# Phonon-limited hole mobility at 300 K, estimated Vickers hardness and electronic permittivity of crystals that contain nitrogen

Using Quantum ESPRESSO with PBEsol, we computed the phonon-limited hole mobility at 300 K, estimated Vickers hardness and electronic permittivity of 6 crystals that contain nitrogen. The results are listed in the table. Mobilities combine HSE06 bands (VASP) with GGA electron–phonon couplings (Quantum ESPRESSO).

| crystal | structure | hole mobility at 300 K (cm²/(V s)) | estimated Vickers hardness (GPa) | electronic relative permittivity |
|---|---|---|---|---|
| BN | wurtzite | 489 | 58.7 | 4.6 |
| GaAlN2 | P3m1 | 40 | 16.9 | 5.1 |
| GaAlN2 | R3m | 60 | 16.8 | 5.2 |
| Al2GaBN4 | I-42m | 52 | 22.1 | 5.2 |
| GaN | zinc blende | 87 | 15.9 | 6.0 |
| AlGaInN3 | P3m1 | 29 | 12.4 | 7.7 |

When the crystals were compared, those with a higher electronic permittivity mostly had a lower estimated Vickers hardness. The trend was broken by Al2GaBN4 and GaAlN2 (P3m1): although the electronic permittivity of Al2GaBN4 (5.2) was higher than that of GaAlN2 (P3m1) (5.1), its estimated Vickers hardness (22.1 GPa) was higher than that of GaAlN2 (P3m1) (16.9 GPa). AlGaInN3 had the highest electronic permittivity of all the crystals, 7.7, whereas the electronic permittivity of BN was the lowest, 4.6.